Calculated electron affinity and ionisation energy of films with (11-20) faces that contain antimony

In the following table I have gathered the electron affinity and ionisation energy of 9 films with (11-20) faces that contain antimony, which were obtained from PBE calculations carried out in VASP.

\begin{tabular}{lrrrr}
\hline
crystal & crystal structure & film & electron affinity (eV) & ionisation energy (eV) \\
\hline
Al4InSb5(11-20) & R3m & 6.7 Å & 4.7 & 4.84 \\
Al5B5Sb2As8(11-20) & – & 9 Å, Sb at the surface & 4.3 & 4.73 \\
GaAlSb2(11-20) & R3m & 8.8 Å & 4.0 & 4.69 \\
In2BiSb(11-20) & R3m & 9.5 Å & 3.9 & 4.34 \\
Ga3SbAsP(11-20) & P3m1 & 8.2 Å & 3.9 & 4.87 \\
AlInSbP(11-20) & P3m1 & 8.6 Å & 3.9 & 5.12 \\
Ga3SbAs2(11-20) & P3m1 & 4.2 Å & 3.8 & 5.08 \\
AlIn2Sb2As(11-20) & P3m1 & 4.5 Å & 3.7 & 5.01 \\
LuY2Ni3Sb3(11-20) & P3m1 & 9.0 Å & 3.5 & 3.57 \\
\hline
\end{tabular}

For these crystals, the ionisation energy and the electron affinity vary without any clear connection to each other. If the table is split into the 5 crystals that contain aluminium and the others, the mean electron affinity is 4.1 eV for the first group and 3.8 eV for the second.